# Crystals of space group P6_3/mmc that contain sulfur: formation energy and mean nearest-neighbour distance

Listed: formation energy and mean nearest-neighbour distance of 9 crystals of space group P6_3/mmc that contain sulfur. All values were calculated with PBEsol in GPAW 26.7.0.

| crystal | formation energy (eV/atom) | mean nearest-neighbour distance (Å) |
|---|---|---|
| NaS | −0.8534 | 2.5164 |
| BaNbS3 | −1.5614 | 2.6590 |
| Nb2SiS | −0.6329 | 2.5140 |
| Sn2CS | 0.4336 | 2.5250 |
| Cs2S | −1.0141 | 3.4827 |
| GaInS3 | −0.5264 | 2.4516 |
| Na2S | −0.9920 | 2.8230 |
| AlInS3 | −0.7745 | 2.4171 |
| Hf2S | −1.1225 | 2.5993 |

Mean nearest-neighbour distance: maximum for Cs2S (3.4827 Å), minimum for AlInS3 (2.4171 Å). Crystals with a higher formation energy mostly have a smaller mean nearest-neighbour distance. An exception is Sn2CS: its formation energy is higher than that of AlInS3 (0.4336 eV/atom against −0.7745 eV/atom), yet its mean nearest-neighbour distance is larger (2.5250 Å against 2.4171 Å).